This memo covers 8 crystals that contain carbon. For each one the table gives formation energy, density and volume per atom, as calculated with PBE+D3(BJ) in CP2K 2026.2.

| crystal | structure | formation energy (eV/atom) | density (g/cm³) | volume per atom (Å³) |
|---|---|---|---|---|
| P2C | Pa-3 | 1.343 | 3.5 | 11.6 |
| Si4GeC3 | Amm2 | 0.172 | 3.7 | 12.5 |
| SiGe5SnC5 | Pm | 0.687 | 5.6 | 14.2 |
| Si2GeC | Pmn2_1 | 0.273 | 3.8 | 15.5 |
| SiC | P6_3/mmc | 0.319 | 2.1 | 15.7 |
| GeSn4C3 | P-4m2 | 0.835 | 6.4 | 19.0 |
| GeSn3C2 | P3m1 | 0.829 | 6.2 | 20.1 |
| GePb2C | P-4m2 | 1.057 | 8.3 | 25.1 |

Sorting by density mostly sorts by volume per atom as well: crystals with a higher density generally show a larger volume per atom. Si4GeC3 and SiC are a case where it does not hold. Si4GeC3 has 3.7 g/cm³ for density and SiC has 2.1 g/cm³, yet the volume per atom of Si4GeC3 is smaller, at 12.5 Å³ against 15.7 Å³. Density follows directly from two numbers, the mean atomic mass and the volume per atom. Mass in u divided by volume in Å³, times 1.6605, gives g/cm³. Crystals that contain silicon (4 of them) average 14.5 Å³ in volume per atom, compared with 18.9 Å³ for the remainder.